The table lists the calculated effective electron mass and band gap of 8 crystals that contain sulfur, obtained with PBEsol in VASP. The crystal structures were relaxed beforehand with LDA. Mean atomic masses derive from the formulas, not from the calculations.

\begin{tabular}{lrrr}
\hline
crystal & mean atomic mass (u) & electron mass (mₑ) & band gap (eV) \\
\hline
In4SeS5 (C2) & 69.86 & 0.068 & 0.36 \\
SiGeSe2S2 (P1) & 53.80 & 0.512 & 1.37 \\
Si3GeSe4S4 (P1) & 50.08 & 0.652 & 1.71 \\
RbNa5S6 (Amm2) & 32.73 & 0.342 & 0.73 \\
Zr2SN2 (P6\_3/mmc) & 48.50 & 0.419 & 0.53 \\
Zn3Cd2Se2S3 (R3m) & 67.51 & 0.121 & 0.80 \\
SrAu2S4 (I4\_1/a) & 87.11 & 0.985 & 0.82 \\
SiGe3Se4S4 (P1) & 57.51 & 0.526 & 1.37 \\
\hline
\end{tabular}

- The band gap broadly follows the effective electron mass: crystals whose effective electron mass is larger mostly have a larger band gap.
- The tendency does not hold for Zr2SN2 and Zn3Cd2Se2S3: the effective electron mass of Zr2SN2 is larger (0.419 mₑ against 0.121 mₑ), while its band gap is smaller (0.53 eV against 0.80 eV).
- SrAu2S4 has the largest effective electron mass in the table, at 0.985 mₑ, and In4SeS5 the smallest, at 0.068 mₑ.